The table lists volume per atom, formation energy and net spin moment per atom for 11 crystals that contain lead. All values were calculated with PBE+U in VASP.

| crystal | volume per atom (Å³) | formation energy (eV/atom) | net moment per atom (μB) |
|---|---|---|---|
| VFePbO5 (C2/m) | 14.8 | -1.916 | 0.00 |
| VPbBO5 (P3_1) | 13.7 | -2.342 | 0.00 |
| V4Pb4O13 (P1) | 13.2 | -2.092 | 0.00 |
| V2Pb2O6F (P1) | 13.9 | -2.152 | 0.00 |
| MnWPb2O6 (R-3m) | 14.0 | -1.910 | 0.00 |
| La3CrPbO8 (Cmcm) | 16.4 | -3.042 | 0.08 |
| Mn2Pb3O6 (R-3c) | 14.4 | -1.601 | 0.18 |
| V2PbO4 (Cmmm) | 15.7 | -1.990 | 0.57 |
| GdNi5Pb (P6_3/mmc) | 14.9 | -0.204 | 0.90 |
| GdPdPb (P6_3/mmc) | 23.9 | -0.638 | 2.40 |
| LiEuPb (P6_3mc) | 28.9 | -0.437 | 2.43 |

Crystals with a larger net spin moment per atom mostly have a larger volume per atom too. An exception is GdNi5Pb. It has a larger net spin moment per atom than La3CrPbO8 (0.90 μB and 0.08 μB), yet a smaller volume per atom (14.9 Å³ and 16.4 Å³). Of these crystals, 8 contain oxygen. Their mean volume per atom is 14.5 Å³, against 22.6 Å³ for the others.